### Maximum shift of a host atom and defect formation energy computed for point defects in crystals that contain phosphorus

The maximum shift of a host atom and defect formation energy given here for 14 point defects in crystals that contain phosphorus are results of PET-MAD-S 1.6+D3(BJ) calculations carried out with UPET.

```
crystal,crystal structure,defect,max. shift of a host atom (Å),defect formation energy (eV)
In4As3P,Amm2,"In vacancy (next to 4 As), cell of 31 atoms",0.32,3.9
Al2Ga2As3P,P-4m2,"Ga vacancy, +0.5% biaxial strain in the (001) plane, cell of 31 atoms",0.18,3.9
NbP,I4_1md,"Nb vacancy, cell of 35 atoms",0.08,1.2
Al3Ga2P5,Imm2,"Ga-on-Al antisite (site 1 of 2), cell of 30 atoms",0.00,0.4
AlGa2As2P,P3m1,"Ga-on-As antisite (next to 4 Ga), cell of 24 atoms",0.04,2.2
Al3In2As3P2,R3m,"In-on-As antisite (site 1 of 3), cell of 30 atoms",0.36,2.9
GaP,R-3m,"Ga interstitial, cell of 29 atoms",0.14,2.9
Al2Ga4As3P3,P1,"Ga-on-Al antisite (next to 1 As and 3 P), cell of 36 atoms",0.01,0.4
TaNbP2,Cm,"Ta interstitial, cell of 25 atoms",1.56,6.2
Al4SbAs2P,P-42m,"As-on-P antisite, cell of 64 atoms",0.06,0.1
Ga2In4As3P3,Cm,"As-on-P antisite (site 3 of 3), cell of 24 atoms",0.06,-0.1
WMoP2Cl2,P3m1,"Mo-on-W antisite, +2.25% biaxial strain in the (0001) plane, cell of 24 atoms",0.01,-0.4
Al2Ga2SbP3,R3m,"Al interstitial, cell of 33 atoms",2.55,1.8
AlGa7As6P2,R3,"As vacancy (next to 1 Al and 3 Ga), cell of 31 atoms",1.06,2.6
```

Where the defect formation energy is higher, the maximum shift of a host atom is usually larger too. This does not hold for the Ga vacancy in Al2Ga2As3P and the Al interstitial in Al2Ga2SbP3. The defect formation energy of the Ga vacancy in Al2Ga2As3P is higher, 3.9 eV against 1.8 eV, while its maximum shift of a host atom is smaller, 0.18 Å against 2.55 Å. The Al interstitial in Al2Ga2SbP3 has the largest maximum shift of a host atom of the table, 2.55 Å, and the Ga-on-Al antisite in Al3Ga2P5 the smallest, 0.00 Å. Defect energies are given for neutral defects, with atoms exchanged with the pure elements.